This table summarises the substitution energy, maximum gap near the Fermi level and distance to the site's neighbours of 8 point defects in crystals that contain aluminium. The values are not measured but were calculated with r2SCAN+rVV10 in the unnamed code.

\begin{tabular}{lrrrrr}
\hline
crystal & crystal structure & defect & substitution energy (eV) & max. gap near the Fermi level (eV) & mean distance to neighbours (Å) \\
\hline
AlN & zinc blende & Te-doped, cell of 54 atoms & 9.80 & 1.82 & 2.199 \\
LaAlO3 & R-3c & As-doped, cell of 40 atoms & 8.15 & 2.74 & 2.065 \\
Al2PbO4 & Ama2 & Ge-doped, cell of 42 atoms & 5.72 & 4.14 & 1.751 \\
AlPO4 & I-4 & Si-doped, cell of 30 atoms & 4.97 & 6.24 & 1.624 \\
AlGa5N6 & P3m1 & Pb-doped, cell of 48 atoms & 4.92 & 1.62 & 2.201 \\
GaAlAs2 & Cm & Si-doped, cell of 36 atoms & 1.81 & 1.63 & 2.395 \\
Al8SbAs7 & C2 & Zn-doped, cell of 32 atoms & 1.28 & 1.46 & 2.482 \\
ScAlN2 & P-3m1 & Hf-doped, cell of 48 atoms & 0.13 & 0.53 & 2.176 \\
\hline
\end{tabular}

At the extremes of the table are Si-doped AlPO4, whose maximum gap near the Fermi level of 6.24 eV is the largest maximum gap near the Fermi level listed, and Hf-doped ScAlN2, whose maximum gap near the Fermi level of 0.53 eV is the smallest maximum gap near the Fermi level. The maximum gap near the Fermi level and the substitution energy rise together in most cases, though not in every pair of crystals.

Si-doped AlPO4 departs from this tendency. Its maximum gap near the Fermi level is larger than that of Te-doped AlN (6.24 eV against 1.82 eV), yet its substitution energy is lower (4.97 eV against 9.80 eV). The 3 crystals that contain oxygen have a mean maximum gap near the Fermi level of 4.37 eV, compared with 1.41 eV for the remainder.

The defects considered are neutral, and their energies refer to atoms exchanged with the pure elements.